**Notes on crystals that contain bromine: mean nearest-neighbour distance and density**

We consider 10 crystals that contain bromine. Their mean nearest-neighbour distance and density were computed in MACE 0.3.16 at the MACE-MPA-0 level and are listed below. The mean atomic mass in the table was not computed. It is fixed by the chemical formula.

| crystal | structure | mean nearest-neighbour distance (Å) | mean atomic mass (u) | density (g/cm³) |
|---|---|---|---|---|
| RbVBr3 | P6_3/mmc | 2.8760 | 75.22 | 3.810 |
| In4Tl4IBr4Cl3 | I4mm | 3.2588 | 114.35 | 5.554 |
| Li2IBr | P4/mmm | 2.8796 | 55.17 | 3.731 |
| K2CuSbBr6 | Fm-3m | 2.9180 | 74.29 | 3.736 |
| Rb5Br2Cl3 | Immm | 3.3521 | 69.35 | 2.938 |
| YInAsBr3 | Pmmm | 2.7900 | 86.39 | 4.564 |
| InAgBr2 | P-3m1 | 3.0470 | 95.62 | 5.169 |
| Y3InAs2Br6 | Fmmm | 2.7544 | 84.23 | 4.411 |
| CsRbSnBr6 | F-43m | 2.9413 | 90.72 | 3.911 |
| CsTlBr3 | cubic perovskite | 3.1926 | 115.40 | 4.673 |

The density spans a range from 2.938 g/cm³ for Rb5Br2Cl3 to 5.554 g/cm³ for In4Tl4IBr4Cl3. On the whole, the mean atomic mass is higher where the density is higher. This is a tendency, not a law. In4Tl4IBr4Cl3 is an exception. Its density is higher than that of CsTlBr3 (5.554 g/cm³ against 4.673 g/cm³). Yet its mean atomic mass, 114.35 u, is lower than that of CsTlBr3, 115.40 u. Why is CsTlBr3 less dense than In4Tl4IBr4Cl3, when its atoms are heavier? The answer lies in the volume per atom, 41.0 Å³ for CsTlBr3 and 34.2 Å³ for In4Tl4IBr4Cl3. Density is mean atomic mass divided by this volume.